**Values of defect formation energy and density of states near the Fermi level in point defects in crystals that contain vanadium**

All values in the table were calculated with PBE+D3(BJ) using VASP 6.6.1. They cover the defect formation energy and density of states near the Fermi level of 18 point defects in crystals that contain vanadium.

\begin{tabular}{lrrrr}
\hline
crystal & crystal structure & defect & defect formation energy (eV) & DOS within 0.4 eV of the Fermi level (states/eV per atom) \\
\hline
VS2 & P6\_3/mmc & F interstitial, cell of 25 atoms & -1.25 & 0.46 \\
V2Te3Se & P3m1 & Se-on-Te antisite (site 2 of 3), cell of 24 atoms & -0.64 & 0.56 \\
VMoS4 & P-6m2 & V interstitial, cell of 25 atoms & -0.39 & 0.38 \\
VSnSe4 & P2/m & Cu interstitial, cell of 25 atoms & -0.26 & 0.48 \\
ScVSe2S2 & P3m1 & S-on-Se antisite (next to 3 Sc), cell of 24 atoms & 0.01 & 0.51 \\
VWSe2S2 & P3m1 & Se-on-S antisite (next to 3 V), cell of 24 atoms & 0.50 & 0.29 \\
VTeSe & P-6m2 & Te-on-Se antisite, cell of 24 atoms & 0.57 & 0.64 \\
NbVSnS6 & Cm & S vacancy (next to 2 Sn and 1 V), cell of 26 atoms & 1.17 & 0.45 \\
VSe2 & CdI2 type & Se vacancy, cell of 23 atoms & 1.26 & 0.66 \\
TaVSe4 & P-6m2 & Se vacancy (next to 3 V), −0.8\% biaxial strain in the (0001) plane, cell of 23 atoms & 2.04 & 0.60 \\
VGaTe4 & P2/m & V vacancy, cell of 23 atoms & 2.06 & 0.67 \\
V2W2Te3S5 & Cm & V vacancy (site 2 of 2), cell of 23 atoms & 4.06 & 0.52 \\
Nb3VSe8 & P3m1 & Nb vacancy (site 1 of 3), cell of 35 atoms & 4.52 & 0.66 \\
V2TeSeS2 & P3m1 & V vacancy (next to 6 S), cell of 35 atoms & 4.65 & 0.54 \\
VWSe4 & P-6m2 & W vacancy, cell of 23 atoms & 4.77 & 0.58 \\
VWMo2S8 & Pmm2 & S-on-Mo antisite (site 2 of 2), cell of 24 atoms & 4.80 & 0.24 \\
VWMo2Se8 & P-6m2 & Mo vacancy, cell of 35 atoms & 5.46 & 0.44 \\
TiVS4 & P-3m1 & Ti vacancy, −2.4\% biaxial strain in the (0001) plane, cell of 23 atoms & 6.92 & 0.62 \\
\hline
\end{tabular}

In this set, knowing the density of states near the Fermi level gives no useful indication of the defect formation energy. The S-on-Se antisite in ScVSe2S2 and the V vacancy in V2W2Te3S5 are close in density of states near the Fermi level, at 0.51 states/eV per atom and 0.52 states/eV per atom, yet their defect formation energy differs markedly, 0.01 eV for the S-on-Se antisite in ScVSe2S2 and 4.06 eV for the V vacancy in V2W2Te3S5.